**Maximum gap near the Fermi level and maximum atomic spin moment across carbon-doped crystals that contain nitrogen**

Here we give the maximum gap near the Fermi level and maximum atomic spin moment for 9 carbon-doped crystals that contain nitrogen. These are calculated values, obtained with HSE06 in VASP 6.6.1. All calculations start from structures previously relaxed with PBEsol.

```
crystal   crystal structure                                                            defect  max. gap near the Fermi level (eV)  max. spin moment of an atom (μB)
AlN               rock salt                                         C-doped, cell of 32 atoms                               5.048                              0.20
Si2GeN4              P2_1/m                                         C-doped, cell of 28 atoms                               2.645                              0.40
GaAl3N4               Pm-3m                                         C-doped, cell of 32 atoms                               2.518                              0.19
Si3N4                P6_3/m                                         C-doped, cell of 28 atoms                               2.421                              0.39
AlBN2                  C222  C-doped, +3% biaxial strain in the (110) plane, cell of 32 atoms                               2.402                              0.23
BeSiN2                I-42d                                         C-doped, cell of 32 atoms                               2.024                              0.35
InAlN2                  R3m                                         C-doped, cell of 28 atoms                               1.117                              0.26
Y2ScAlN4                R3m                                         C-doped, cell of 32 atoms                               0.832                              0.31
Ge2SnN4                Imma                                         C-doped, cell of 28 atoms                               0.767                              0.31
```

We see no consistent pattern linking maximum gap near the Fermi level to maximum atomic spin moment among these crystals. At the two ends of the maximum atomic spin moment range stand C-doped Si2GeN4, at the top with 0.40 μB, and C-doped GaAl3N4, at the bottom with 0.19 μB. Although the maximum gap near the Fermi level of C-doped Si3N4 (2.421 eV) is close to that of C-doped AlBN2 (2.402 eV), their maximum atomic spin moment differs clearly, at 0.39 μB and 0.23 μB. Mean maximum atomic spin moment: 0.38 μB for the 3 crystals that contain silicon, 0.25 μB for all others.